A table of minimum direct gaps for crystals that contain silicon

For this exercise we took 10 crystals that contain silicon and calculated their minimum direct gaps with PBEsol0, using VASP. The results are in the table. All structures had been relaxed with r2SCAN before we ran the calculations described here. The mean atomic mass in the table was not a result of the calculations. It followed directly from the chemical formula.

| crystal | structure | minimum direct gap (eV) | mean atomic mass (u) |
|---|---|---|---|
| SiGeSn2Se4S4 | C2 | 3.490 | 65 |
| SnSiO4 | P312 | 4.504 | 35 |
| Si3SnO8 | Cmmm | 6.216 | 28 |
| TiSiC2 | P3m1 | 2.283 | 25 |
| Si3GeO8 | Cmmm | 6.877 | 24 |
| TiSiO4 | P2 | 6.037 | 23 |
| TiSi3O8 | Cmmm | 4.298 | 22 |
| SiO2 | P3_221 | 8.754 | 20 |
| SiO2 | C222_1 | 8.235 | 20 |
| SiO2 | I-42d | 8.461 | 20 |

Of all the crystals, SiO2 (P3_221) had the largest minimum direct gap (8.754 eV), while TiSiC2 had the smallest (2.283 eV). As a rule, a higher mean atomic mass went along with a smaller minimum direct gap in this table. The rule was a tendency, and it had exceptions. The trend breaks for Si3SnO8 and TiSi3O8. Although the mean atomic mass of Si3SnO8 is higher (28 u, compared with 22 u for TiSi3O8), the minimum direct gap of Si3SnO8 is larger (6.216 eV, compared with 4.298 eV). Averaged over the 3 crystals that contain titanium, the minimum direct gap was 4.206 eV. Averaged over the others, it was 6.648 eV.